### Computed defect formation energy and gap between filled and empty levels for point defects in crystals that contain selenium

This table lists the defect formation energy and gap between filled and empty levels of 10 point defects in crystals that contain selenium, calculated with PBEsol in VASP.

```
crystal,crystal structure,defect,defect formation energy (eV),gap between filled and empty levels (eV)
InCuSe2,I-42d,"Cu-on-Se antisite, cell of 32 atoms",2.859,0.00
GeSn4Te4Se,Cm,"Se-on-Sn antisite (site 4 of 4), cell of 30 atoms",1.338,0.00
Cd2SeS,P3m1,"Cd vacancy (next to 1 S and 3 Se), cell of 35 atoms",3.328,0.00
Zn3CdSeS3,Cm,"Zn-on-S antisite (site 4 of 6), cell of 32 atoms",4.219,0.00
BiSbTe2Se,–,"Te-on-Sb antisite, sheet, cell of 20 atoms",1.001,0.00
Sb2TeSeS,–,"Se vacancy, sheet, cell of 34 atoms",1.829,0.16
SnPb4Te3Se2,R3m,"He interstitial, cell of 31 atoms",0.796,0.25
TiSn3SeS7,Cm,"Sn vacancy (next to 6 S), cell of 23 atoms",1.981,0.69
MgSc2Se4,spinel,"Se interstitial, cell of 29 atoms",0.953,0.82
MgZnSe2,R3m,"Mg-on-Zn antisite, cell of 28 atoms",-1.146,1.75
```

Among these, the Zn-on-S antisite in Zn3CdSeS3 has the highest defect formation energy (4.219 eV) and the Mg-on-Zn antisite in MgZnSe2 has the lowest defect formation energy (-1.146 eV). On the whole, a higher defect formation energy goes along with a smaller gap between filled and empty levels in this table. Compare the Sn vacancy in TiSn3SeS7 with the Te-on-Sb antisite in BiSbTe2Se. Although the defect formation energy of the Sn vacancy in TiSn3SeS7 is higher (1.981 eV against 1.001 eV), its gap between filled and empty levels is larger, at 0.69 eV against 0.00 eV. On average, the defect formation energy is 2.839 eV for the 4 crystals that contain sulfur and 0.967 eV for the rest.